Density of states near the Fermi level, distance to the site's neighbours and change in volume per atom for point defects in crystals that contain silicon: calculated values

We computed density of states near the Fermi level, distance to the site's neighbours and change in volume per atom with PBEsol in the unnamed plane-wave code for 14 point defects in crystals that contain silicon, and the table gives the results.

<table>
<tr><th>crystal</th><th>crystal structure</th><th>defect</th><th>DOS within 0.4 eV of the Fermi level (states/eV per atom)</th><th>mean distance to neighbours (Å)</th><th>change in volume (%)</th></tr>
<tr><td>Nb5Si3</td><td>P6_3/mcm</td><td>5% Hf</td><td>0.729</td><td>2.68</td><td>0.6</td></tr>
<tr><td>ThRh2Si2</td><td>I4/mmm</td><td>Ga-doped, cell of 25 atoms</td><td>0.534</td><td>2.49</td><td>0.7</td></tr>
<tr><td>ZrTi2NbSi8</td><td>Cm</td><td>Ge-doped, cell of 48 atoms</td><td>0.341</td><td>2.55</td><td>0.4</td></tr>
<tr><td>LaRhSi3</td><td>I4mm</td><td>11.1% Pd</td><td>0.339</td><td>2.42</td><td>0.2</td></tr>
<tr><td>Ni2SiGe</td><td>P2_1/m</td><td>6.25% Co</td><td>0.300</td><td>2.50</td><td>-0.2</td></tr>
<tr><td>Ti3SiC2</td><td>P6_3/mmc</td><td>Al-doped, cell of 48 atoms</td><td>0.295</td><td>2.74</td><td>0.7</td></tr>
<tr><td>PtSi</td><td>Pnma</td><td>6.25% Zr</td><td>0.294</td><td>2.75</td><td>1.3</td></tr>
<tr><td>NiPtSi2</td><td>Pm</td><td>8.33% Ge</td><td>0.284</td><td>2.70</td><td>0.9</td></tr>
<tr><td>Pt2Si</td><td>I4/mmm</td><td>Ag-doped, cell of 24 atoms</td><td>0.273</td><td>2.72</td><td>0.9</td></tr>
<tr><td>TiNbSi4</td><td>F222</td><td>Zr-doped, cell of 36 atoms</td><td>0.270</td><td>2.88</td><td>1.3</td></tr>
<tr><td>Co3NiSi8</td><td>Cmmm</td><td>3.12% Ge</td><td>0.262</td><td>2.35</td><td>0.5</td></tr>
<tr><td>CaSi2</td><td>R-3m</td><td>3.12% Sb, −1.2% biaxial strain in the (0001) plane</td><td>0.260</td><td>2.59</td><td>0.5</td></tr>
<tr><td>SiSn9</td><td>R3m</td><td>11.1% Al</td><td>0.253</td><td>2.64</td><td>-3.7</td></tr>
<tr><td>Pd2Si</td><td>P-62m</td><td>5.56% Ge</td><td>0.207</td><td>2.62</td><td>0.4</td></tr>
</table>

SiSn9 with 11.1% Al and Pd2Si with 5.56% Ge have nearly the same distance to the site's neighbours (2.64 Å and 2.62 Å), but clearly different changes in volume per atom: -3.7 % against 0.4 %. On the whole, the change in volume per atom follows the distance to the site's neighbours: a crystal with a larger distance to the site's neighbours usually has a larger change in volume per atom. The tendency does not hold for SiSn9 with 11.1% Al compared with Co3NiSi8 with 3.12% Ge. Although the distance to the site's neighbours of SiSn9 with 11.1% Al is larger, at 2.64 Å against 2.35 Å, its change in volume per atom of -3.7 % is smaller than the 0.5 % of Co3NiSi8 with 3.12% Ge.